PBEsol calculations in GPAW gave the effective electron mass and band gap listed here for 9 crystals of space group Aem2. The mean atomic mass was not calculated but followed from the formula.

\begin{tabular}{lrrr}
\hline
crystal & mean atomic mass (u) & electron mass (mₑ) & band gap (eV) \\
\hline
Zn2AlCuTe4 & 91.46 & 0.099 & 0.9 \\
ZnIn2Se4 & 87.27 & 0.095 & 0.8 \\
CdAg2SiSe4 & 84.01 & 0.070 & 0.3 \\
AlIn3AsP3 & 67.41 & 0.074 & 0.8 \\
Ga2HgS4 & 66.90 & 0.170 & 1.0 \\
ZnIn2S4 & 60.47 & 0.174 & 1.4 \\
MgAg2GeS4 & 55.11 & 0.154 & 0.7 \\
AlGaAg2S4 & 55.09 & 0.148 & 0.4 \\
Mg2SiSnN4 & 31.43 & 0.241 & 1.5 \\
\hline
\end{tabular}

In most pairs of crystals, the one with the larger band gap also had the larger effective electron mass. The comparison of AlIn3AsP3 with AlGaAg2S4 ran the other way. With 0.8 eV against 0.4 eV, AlIn3AsP3 had the larger band gap, yet its effective electron mass of 0.074 mₑ was smaller than the 0.148 mₑ of AlGaAg2S4. Zn2AlCuTe4 and MgAg2GeS4 were a further exception: Zn2AlCuTe4 had the larger band gap (0.9 eV against 0.7 eV), yet its effective electron mass was smaller than that of MgAg2GeS4 (0.099 mₑ against 0.154 mₑ).

Band gaps calculated with PBEsol are usually smaller than measured ones.